# Mean nearest-neighbour distance and density of crystals of space group I-4

Calculations with PET-MAD-S 1.6, run in UPET, provide the mean nearest-neighbour distance and density of the 11 crystals of space group I-4 in the table below. The mean atomic mass in the table follows from the formula rather than from the calculations.

```
crystal,mean atomic mass (u),mean nearest-neighbour distance (Å),density (g/cm³)
NaLaW2O8,54.8,1.90,6.577
Cd4SiSnO8,51.7,1.91,5.844
MgGeSn2N4,48.8,1.99,5.705
AlGa4P5,46.1,2.36,3.770
Ag2GePbS4,78.0,2.40,5.122
ZnCdSi2As4,66.7,2.41,4.874
LiLaW2Se8,95.4,2.44,5.846
SiSnPb2P4,85.6,2.45,5.611
Ga2CdSe4,81.1,2.46,5.161
CaMgTe2Se8,79.3,2.69,4.976
In2CdTe4,121.8,2.82,5.588
```

In most cases, a crystal with a larger mean nearest-neighbour distance also shows a higher mean atomic mass. Compare AlGa4P5 with NaLaW2O8: the mean nearest-neighbour distance is 2.36 Å for AlGa4P5 and 1.90 Å for NaLaW2O8, while the mean atomic mass is 46.1 u and 54.8 u. So the crystal with the larger mean nearest-neighbour distance here has the lower mean atomic mass. The mean nearest-neighbour distance ranges from 1.90 Å for NaLaW2O8 to 2.82 Å for In2CdTe4.